Volume per atom, Poisson's ratio and shear modulus of crystals that contain nickel

The table lists 12 crystals that contain nickel. For each, it gives the volume per atom, Poisson's ratio and shear modulus. All values were calculated with SevenNet-l3i5 in SevenNet 0.13.0.

\begin{tabular}{lrrrr}
\hline
crystal & structure & volume per atom (Å³) & Poisson's ratio & shear modulus (GPa) \\
\hline
CoNiB2 & P2\_1/m & 7.9 & 0.37 & 87 \\
Fe3CoNi8 & Pmmm & 11.0 & 0.31 & 84 \\
Fe2CoNi & P2/m & 11.3 & 0.35 & 74 \\
Ni3Pd & Cu3Au type & 12.1 & 0.35 & 62 \\
Al3NiIrRu & P4mm & 13.2 & 0.36 & 60 \\
Fe3Co2Ni & P-3m1 & 11.0 & 0.26 & 50 \\
Ni2CuGe2 & Pmma & 13.2 & 0.36 & 44 \\
Ni6Ir2Si3Ge & Pm & 12.2 & 0.39 & 41 \\
Ni3Pd3Sn2 & Pmm2 & 15.0 & 0.40 & 34 \\
Sr2NiCuSb2 & P-6m2 & 25.8 & 0.31 & 23 \\
MgNi2Sn & Heusler & 14.6 & 0.41 & 22 \\
GaNiAgPd & Cm & 14.9 & 0.42 & 21 \\
\hline
\end{tabular}

Sr2NiCuSb2 has the largest volume per atom in the table, at 25.8 Å³. CoNiB2 has the smallest, at 7.9 Å³. The shear modulus tends to go against the volume per atom. Crystals whose volume per atom is larger mostly have a shear modulus that is lower. An exception is Ni3Pd compared with Fe3Co2Ni. Its volume per atom is larger: 12.1 Å³ versus 11.0 Å³. Its shear modulus is higher: 62 GPa versus 50 GPa. A further exception follows. For Ni3Pd3Sn2, the volume per atom is 15.0 Å³. For MgNi2Sn, it is 14.6 Å³. So Ni3Pd3Sn2 has the larger volume per atom. But the shear modulus of Ni3Pd3Sn2 is higher, at 34 GPa against 22 GPa for MgNi2Sn. Averages help here. The 4 crystals that contain cobalt reach a mean volume per atom of 10.3 Å³. The rest give a mean of 15.1 Å³.